Computed distance to the site's neighbours and maximum gap near the Fermi level of selected chlorine-doped crystals that contain oxygen

The table below gives the distance to the site's neighbours and maximum gap near the Fermi level of 15 chlorine-doped crystals that contain oxygen, which I calculated with PBEsol in VASP.

```
crystal,crystal structure,defect,mean distance to neighbours (Å),max. gap near the Fermi level (eV)
LuY2ScO6,P3m1,"Cl-doped, cell of 30 atoms",2.74,3.48
Bi2SO2,I4/mmm,"Cl-doped, cell of 25 atoms",2.74,0.87
Mg3CdO4,P4/mmm,"Cl-doped, −1% biaxial strain in the (001) plane, cell of 32 atoms",2.49,0.69
SrLi2Nb2O7,Cmcm,"Cl-doped, cell of 24 atoms",2.48,2.17
SbAsO4,–,"Cl-doped, sheet, cell of 24 atoms",2.45,1.55
Mg4ZnO5,C2/m,"Cl-doped, cell of 30 atoms",2.38,3.07
MgZnAl4O8,F-43m,"Cl-doped, cell of 28 atoms",2.38,3.92
SrTiO3,P4/mmm,"Cl-doped, +1.5% biaxial strain in the (001) plane, cell of 30 atoms",2.35,1.84
Al2O3,R3m,"Cl-doped, cell of 35 atoms",2.33,3.68
LiO,P-62m,"Cl-doped, cell of 36 atoms",2.31,1.96
ZrHfSi2O8,I-4,"Cl-doped, cell of 24 atoms",2.26,3.89
SnSiO4,P2_1,"Cl-doped, cell of 24 atoms",2.23,2.71
TiSiO4,Cmmm,"Cl-doped, cell of 24 atoms",2.23,1.06
ScInCu2O4,P-3m1,"Cl-doped, cell of 32 atoms",2.22,0.75
ZnSiO3,Imm2,"Cl-doped, cell of 30 atoms",2.12,1.88
```

Taking only the 4 crystals that contain silicon, the mean distance to the site's neighbours is 2.21 Å, compared with 2.44 Å for all other entries. Sorting by maximum gap near the Fermi level does not bring the distance to the site's neighbours into any clear order.